## Computed density of states near the Fermi level, Drude plasma energy and product of resistivity and mean free path, crystals of space group P4/nmm that contain germanium

The density of states near the Fermi level, Drude plasma energy and product of resistivity and mean free path shown here were calculated for 12 crystals of space group P4/nmm that contain germanium with the unnamed plane-wave code at the PBEsol level.

```
crystal  DOS within 0.2 eV of the Fermi level (states/eV per atom)  Drude plasma energy (eV)  resistivity × mean free path (×10⁻¹⁶ Ω m²)
NiRuGe                                                       1.230                       3.4                                       10.60
NiIrGe                                                       0.904                       3.6                                       10.67
TaWGe                                                        0.670                       4.3                                       11.98
TaRuGe                                                       0.610                       4.3                                       11.58
TaVGe                                                        0.580                       4.0                                       13.24
PdSiGe                                                       0.481                       7.7                                        7.70
TiRuGe                                                       0.447                       3.3                                       20.55
ZrGeSb                                                       0.327                       4.4                                       18.35
TaSiGe                                                       0.272                       5.5                                       13.56
NbGeSb                                                       0.260                       2.2                                       42.27
NiPdGe                                                       0.163                       3.3                                       27.66
NaAlGe                                                       0.146                       1.9                                       65.51
```

Most crystals with a higher density of states near the Fermi level have a smaller product of resistivity and mean free path, with some exceptions. TaWGe and PdSiGe go against this. TaWGe has the higher density of states near the Fermi level (0.670 states/eV per atom against 0.481 states/eV per atom), yet its product of resistivity and mean free path, 11.98 ×10⁻¹⁶ Ω m², is larger than that of PdSiGe, 7.70 ×10⁻¹⁶ Ω m². Splitting the table by whether the crystals contain nickel gives a mean density of states near the Fermi level of 0.766 states/eV per atom for those 3 and 0.421 states/eV per atom for the others.